For 8 silver-doped crystals, the table gives the substitution energy and distance to the site's neighbours as calculated with PBE in Quantum ESPRESSO 7.5.

| crystal | crystal structure | defect | substitution energy (eV) | mean distance to neighbours (Å) |
|---|---|---|---|---|
| CdSiN2 | R3m | Ag-doped, cell of 28 atoms | 1.045 | 2.236 |
| Na2CaOF2 | P4/mmm | Ag-doped, cell of 24 atoms | 2.099 | 2.385 |
| YNi2Si2 | I4/mmm | Ag-doped, cell of 25 atoms | 1.494 | 2.474 |
| MnSe | NiAs type | Ag-doped, cell of 36 atoms | 0.994 | 2.779 |
| NaAu2 | cubic Laves | Ag-doped, cell of 24 atoms | 0.297 | 2.803 |
| TiZnGa2 | P4/mmm | Ag-doped, cell of 32 atoms | 0.183 | 2.816 |
| Zr2Au | I4/mmm | Ag-doped, cell of 27 atoms | 0.905 | 3.090 |
| Na2Pt | Cmcm | Ag-doped, +1.5% biaxial strain in the (10-10) plane, cell of 24 atoms | −0.242 | 3.246 |

Where the distance to the site's neighbours is larger, the substitution energy is usually lower. Ag-doped Na2CaOF2 and Ag-doped CdSiN2 are an exception. With 2.385 Å against 2.236 Å, Ag-doped Na2CaOF2 has the larger distance to the site's neighbours, yet its substitution energy of 2.099 eV is higher than the 1.045 eV of Ag-doped CdSiN2.

Only neutral defects are considered, and the pure elements serve as the source and sink for exchanged atoms.